Basal-plane Drude plasma energy, basal-plane product of resistivity and mean free path and longitudinal speed of sound of crystals of three elements: calculated values

Calculations with PBEsol in VASP gave the basal-plane Drude plasma energy, basal-plane product of resistivity and mean free path and longitudinal speed of sound for 6 crystals of three elements, which are tabulated below.

| crystal | basal-plane Drude plasma energy (eV) | basal-plane product of resistivity and mean free path (×10⁻¹⁶ Ω m²) | longitudinal speed of sound (km/s) |
|---|---|---|---|
| BaGa3Pt (I4mm) | 5.475 | 10.8 | 3.667 |
| In2Ni3Sn (P6/mmm) | 3.676 | 16.5 | 4.766 |
| Ta3Ru2W (P4/mmm) | 4.325 | 10.7 | 4.940 |
| CoNiPt2 (I4/mmm) | 6.777 | 5.2 | 5.003 |
| YPd2Si2 (I4/mmm) | 4.594 | 14.5 | 5.581 |
| HfNbC2 (P-3m1) | 4.875 | 11.4 | 6.832 |

The values gave no indication of a clear link between the basal-plane Drude plasma energy and the longitudinal speed of sound. Among these crystals, the longitudinal speed of sound was highest for HfNbC2, with 6.832 km/s, and lowest for BaGa3Pt, with 3.667 km/s.